Formation energy and volume per atom across a set of crystals that contain gallium

Using SevenNet with SevenNet-l3i5, the formation energy and volume per atom were calculated for 10 crystals that contain gallium, and the results are collected in the table below. The mean atomic mass does not come from the calculations, since it is fixed by the chemical formula.

| crystal | structure | formation energy (eV/atom) | mean atomic mass (u) | volume per atom (Å³) |
|---|---|---|---|---|
| TaGaO4 | P2/c | -2.4116 | 52.4 | 10.99 |
| GaH3NF3 | Aem2 | -1.5886 | 18.0 | 9.51 |
| Na2LiGa3Se3S3 | P31c | -0.7708 | 49.6 | 20.18 |
| LiGa2Pt | Heusler | -0.6182 | 85.4 | 14.74 |
| ScAlGaInAs4 | Pm | -0.4610 | 69.5 | 26.49 |
| Lu2AlGaB8 | Amm2 | -0.4197 | 44.4 | 9.99 |
| Hf8AlGa3 | P422 | -0.3821 | 138.7 | 19.96 |
| GaIn3Te3Se | Immm | -0.2981 | 109.5 | 28.85 |
| GaMo3 | Pm-3n | -0.2044 | 89.4 | 15.41 |
| AlGaIn4Bi4P2 | C222 | -0.0129 | 121.2 | 33.30 |

As a rough trend, the mean atomic mass is higher for crystals whose volume per atom is larger. Na2LiGa3Se3S3 departs from this tendency: its volume per atom is larger than that of LiGa2Pt (20.18 Å³ against 14.74 Å³), yet its mean atomic mass is lower (49.6 u against 85.4 u). Na2LiGa3Se3S3 and Hf8AlGa3 have nearly the same volume per atom (20.18 Å³ and 19.96 Å³), but their mean atomic mass is clearly different, 49.6 u for Na2LiGa3Se3S3 and 138.7 u for Hf8AlGa3.